## Formation energies across a set of crystals of three elements

For 13 crystals of three elements, we calculated the formation energies with optB88-vdW, running SIESTA 5.4.2. Here is what came out. Unlike the other columns, the mean atomic mass comes straight from the formula rather than from the calculations.

```
crystal    structure  formation energy (eV/atom)  mean atomic mass (u)
LiInO           Pma2                       -1.36                    46
In5Ag4Au3         Cm                       -0.04                   133
Al4AsN3           Cm                       -1.13                    28
InAlN2          P3m1                       -0.88                    42
TaNbP2         P-6m2                       -0.95                    84
Zn2SeS           R3m                       -0.83                    60
KNbO3           P4mm                       -2.89                    36
Bi2Te2Se        P2/m                       -0.29                   150
Zn2SeS         P-4m2                       -0.83                    60
CoCuAg          P3m1                        0.30                    77
GaIn3N4         P3m1                       -0.25                    59
Zn3SnO         Pm-3m                       -0.22                    66
TaPtSe4        P-3m1                       -0.54                   115
```

CoCuAg comes out on top for formation energy with 0.30 eV/atom, while KNbO3 sits at the bottom with -2.89 eV/atom. As a rough rule here, the higher the mean atomic mass, the higher the formation energy. TaNbP2 and GaIn3N4 go against this. The mean atomic mass of TaNbP2 is higher (84 u versus 59 u), but its formation energy, -0.95 eV/atom, is lower than the -0.25 eV/atom of GaIn3N4. The mean formation energy is -1.49 eV/atom among the 3 crystals that contain oxygen and -0.54 eV/atom among those that don't.